### Mean nearest-neighbour distance and minimum direct gap across crystals of two elements

Using VASP 6.6.1 with PBEsol, we calculated the mean nearest-neighbour distance and minimum direct gap of 12 crystals of two elements. The table summarises these values. The mean atomic mass follows from the formula and does not depend on the calculations.

| crystal | structure | mean nearest-neighbour distance (Å) | mean atomic mass (u) | minimum direct gap (eV) |
|---|---|---|---|---|
| AlN | R3m | 1.893 | 20.49 | 4.09 |
| KC | I4_1/acd | 2.123 | 25.55 | 3.24 |
| CrF3 | R-3c | 1.902 | 27.25 | 1.66 |
| Sc2S3 | C2/m | 2.541 | 37.22 | 1.40 |
| Si3Ge | P-6m2 | 2.365 | 39.22 | 0.66 |
| Zr3N4 | R-3m | 2.142 | 47.10 | 1.02 |
| TeO2 | P4_12_12 | 1.918 | 53.20 | 2.93 |
| BaF2 | P-62m | 2.637 | 58.44 | 6.35 |
| SiSe2 | C222_1 | 2.292 | 62.01 | 1.89 |
| Ga3Ru | P4_2/mnm | 2.440 | 77.56 | 0.72 |
| SnSe2 | C222_1 | 2.552 | 92.22 | 0.76 |
| Ru2Pb3 | P-4c2 | 2.664 | 164.75 | 0.21 |

Among these crystals, Ru2Pb3 has the largest mean nearest-neighbour distance, at 2.664 Å, and AlN the smallest mean nearest-neighbour distance, at 1.893 Å. Crystals with a higher mean atomic mass mostly have a larger mean nearest-neighbour distance as well, although this is a tendency rather than a strict rule.

Not every pair follows this. Although TeO2 has a higher mean atomic mass than Sc2S3 (53.20 u against 37.22 u), its mean nearest-neighbour distance is smaller (1.918 Å against 2.541 Å). A similar case involves Ga3Ru and BaF2. Comparing the two, Ga3Ru has the higher mean atomic mass at 77.56 u, whereas BaF2 has 58.44 u. Even so, the mean nearest-neighbour distance of Ga3Ru is smaller than that of BaF2, 2.440 Å against 2.637 Å.